Computed with PBEsol (GPAW 26.7.0): mean nearest-neighbour distance, density of states near the Fermi level and work function for 10 films with (11-20) faces.

```
crystal	crystal structure	film	mean nearest-neighbour distance (Å)	DOS within 0.2 eV of the Fermi level (states/eV per atom)	work function (eV)
AlNi(11-20)	R-3m	4.1 Å	2.440	0.908	4.41
NiRuGe4(11-20)	R-3m	6.1 Å	2.437	0.506	4.60
TiMoC2(11-20)	R-3m	6.1 Å	2.050	0.518	4.19
TaMoC2(11-20)	P-6m2	7.4 Å	2.100	0.612	4.22
Nb2WB6(11-20)	–	9 Å, W at the surface	1.983	0.403	5.37
TiO(11-20)	–	8 Å, Ti at the surface	2.068	0.757	3.82
RhRu(11-20)	WC type	8.1 Å	2.563	1.672	4.64
ZrHfC2(11-20)	R-3m	9.8 Å	2.220	0.343	3.44
SrAlGa(11-20)	P-6m2	4.4 Å	2.716	0.610	3.11
ZrTaC2(11-20)	R-3m	6.4 Å	2.118	0.443	3.75
```

Here the work function and the density of states near the Fermi level look unrelated. At 5.37 eV, the work function of Nb2WB6(11-20) is the largest here. The work function of SrAlGa(11-20), 3.11 eV, is the smallest.